I ran HSE06+D3(BJ) calculations in VASP for 8 films that contain magnesium, and the table below gives the ionisation energy and minimum direct gap that came out of them. I should add that the structures used here had already been relaxed with PBEsol.

| crystal | crystal structure | film | ionisation energy (eV) | minimum direct gap (eV) |
|---|---|---|---|---|
| Mg2Ge(111) | antifluorite | 14.7 Å | 3.49 | 1.400 |
| MgSnO2(010) | P2_1/m | 7.0 Å | 5.19 | 2.716 |
| MgGeN2(11-20) | P3m1 | 9.6 Å | 5.62 | 1.973 |
| MgZn2O3(10-10) | – | 10 Å, Zn at the surface | 6.01 | 1.059 |
| MgO(11-20) | wurtzite | 5.0 Å | 6.47 | 4.229 |
| Mg4TeSe3(010) | Cm | 8.6 Å | 6.70 | 3.551 |
| MgZn3SeS3(010) | Cm | 9.7 Å | 6.78 | 3.731 |
| MgF2(001) | rutile | 13.7 Å | 9.56 | 8.074 |

- The ionisation energy follows the minimum direct gap fairly well, in the sense that crystals whose minimum direct gap is larger mostly have a higher ionisation energy too.
- Not every pair fits, though. MgSnO2(010) has a minimum direct gap of 2.716 eV and MgZn2O3(10-10) one of 1.059 eV, so MgSnO2(010) is the one with the larger minimum direct gap, and still its ionisation energy of 5.19 eV is lower than the 6.01 eV of MgZn2O3(10-10).
- No crystal in the table has a minimum direct gap above that of MgF2(001), which is 8.074 eV, or below that of MgZn2O3(10-10), which is 1.059 eV.